# Band gaps calculated for crystals of space group C2/m that contain selenium

GPAW calculations at the HSE06@PBE level were carried out for 9 crystals of space group C2/m that contain selenium, and the resulting band gaps are tabulated below. The crystal structures were relaxed beforehand with PBEsol. The mean atomic mass is not a result of the calculations but follows directly from the formula.

```
crystal,band gap (eV),mean atomic mass (u)
TlBiTeSe,0.48,155.0
Pb5Te2Se3,0.70,152.8
Pb5Se3S2,0.58,133.7
NaTlSb2Se4,0.57,98.3
Rb2CaHfSe4,1.94,88.2
PtSn3Se4S4,0.83,82.9
La8TeSe2SO8,3.35,77.8
AlInSe3,0.86,75.7
Mg2ZnCdSe4,1.28,67.8
```

Among the crystals listed, La8TeSe2SO8 has the largest band gap, at 3.35 eV, and TlBiTeSe the smallest, at 0.48 eV. Where the band gap is larger, the mean atomic mass is, as a rule, lower. An exception is formed by Pb5Te2Se3 and NaTlSb2Se4: the band gap of Pb5Te2Se3 (0.70 eV) is larger than that of NaTlSb2Se4 (0.57 eV), yet its mean atomic mass (152.8 u) is higher than that of NaTlSb2Se4 (98.3 u). Rb2CaHfSe4 and AlInSe3 also depart from the tendency. Although a larger band gap is found for Rb2CaHfSe4 (1.94 eV against 0.86 eV), its mean atomic mass is higher, with 88.2 u against 75.7 u for AlInSe3.